This brief covers 7 crystals that contain zinc. The Poisson's ratio, electron mean free path at 300 K and elastic constant C33 in the table come from my PBEsol calculations in the unnamed plane-wave code.

```
crystal  structure  Poisson's ratio  electron mean free path at 300 K (nm)  C33 (GPa)
LaZnSi    P6_3/mmc           0.2072                                      3        122
Ti3Zn2W     P4/mmm           0.3124                                      4        171
Zn2InN        R-3m           0.3020                                      6        117
Sc2ZnGa     P4/mmm           0.2635                                      7        114
ZnCu     NiAs type           0.3376                                     21        252
ZnPd        P4/mmm           0.3456                                     32        189
ZnPt        P4/mmm           0.3375                                     37        241
```

Crystals with a longer electron mean free path at 300 K mostly have a higher Poisson's ratio as well, though not in every case. I note an exception in Sc2ZnGa and Ti3Zn2W. The electron mean free path at 300 K is 7 nm for Sc2ZnGa and 4 nm for Ti3Zn2W, and the Poisson's ratio is 0.2635 and 0.3124, so the Poisson's ratio of Sc2ZnGa is lower. I find the longest electron mean free path at 300 K for ZnPt (37 nm) and the shortest for LaZnSi (3 nm).